The table below lists the band gap and density of 15 crystals that contain aluminium, all calculated with r2SCAN+rVV10 in VASP.

| crystal | structure | band gap (eV) | density (g/cm³) |
|---|---|---|---|
| AlB5P6 | Amm2 | 0.00 | 2.12 |
| AlPS4 | I-4 | 2.65 | 2.34 |
| LiAlI4 | P-4m2 | 0.40 | 4.42 |
| GaAlAs2 | P-4m2 | 1.45 | 4.52 |
| V2AlO4 | spinel | 0.00 | 4.52 |
| AlBAs2 | P-3m1 | 0.00 | 4.91 |
| AlGa5N6 | R3 | 2.72 | 5.68 |
| Al3Pb | Cu3Au type | 0.00 | 5.86 |
| Cr2Al | I4/mmm | 0.00 | 5.93 |
| ZrNb3Al2C2 | P3m1 | 0.00 | 6.12 |
| Al2In4Sb3N3 | P3m1 | 0.00 | 6.20 |
| AlIn3N4 | P3m1 | 0.58 | 6.25 |
| NbAlBi2Cl2 | P2/m | 0.00 | 6.68 |
| ThAl | Cmcm | 0.00 | 8.07 |
| AlBiO3 | R3c | 3.31 | 8.60 |

The highest density in the table belongs to AlBiO3 (8.60 g/cm³), the lowest density to AlB5P6 (2.12 g/cm³). In this table the density and the band gap do not seem to be related in any clear way.